Surface energy, work function, density of states near the Fermi level and mean nearest-neighbour distance for a set of films that contain zinc

The table lists the surface energy, work function, density of states near the Fermi level and mean nearest-neighbour distance of 10 films that contain zinc, calculated with PBE in GPAW 26.7.0.

```
crystal         crystal structure    film  surface energy (J/m²)  work function (eV)  DOS within 0.2 eV of the Fermi level (states/eV per atom)  mean nearest-neighbour distance (Å)
BaZn2(001)                   Imma   6.1 Å                   0.55                 2.4                                                        0.8                                2.795
KZn2Ga2(100)               P4/nmm   6.7 Å                   0.46                 3.1                                                        0.5                                2.750
BaZn2Ga2(100)              P4/nmm   6.8 Å                   0.72                 3.2                                                        0.7                                2.783
SrZnPdSi2(100)              I-4m2   8.5 Å                   0.98                 3.8                                                        0.4                                2.600
ZnGa8Pt(010)                 C222  11.5 Å                   0.59                 4.0                                                        0.4                                2.570
NbZn3(111)             Cu3Au type   4.5 Å                   1.48                 4.2                                                        0.9                                2.588
ZnCu2(100)                   C2/m  11.8 Å                   1.29                 4.3                                                        0.3                                2.548
ZnSiAsP(11-20)                R3m   9.7 Å                   0.41                 4.9                                                        0.2                                2.331
ZnPd3(0001)              P6_3/mmc   6.8 Å                   1.22                 4.9                                                        1.1                                2.730
ZnCuSeS(11-20)               P3m1   5.7 Å                   0.43                 5.6                                                        0.8                                2.288
```

The work function ranges from 2.4 eV for BaZn2(001) to 5.6 eV for ZnCuSeS(11-20). Crystals with a larger mean nearest-neighbour distance mostly have a smaller work function. Compare ZnPd3(0001) with ZnGa8Pt(010): mean nearest-neighbour distance 2.730 Å against 2.570 Å, work function 4.9 eV against 4.0 eV. The mean nearest-neighbour distance of ZnPd3(0001) is larger, and still its work function is larger. KZn2Ga2(100) and ZnPd3(0001) have nearly the same mean nearest-neighbour distance, 2.750 Å and 2.730 Å, but clearly different work functions, 3.1 eV and 4.9 eV. The mean work function is 3.4 eV among the 3 crystals that contain gallium and 4.3 eV among the rest.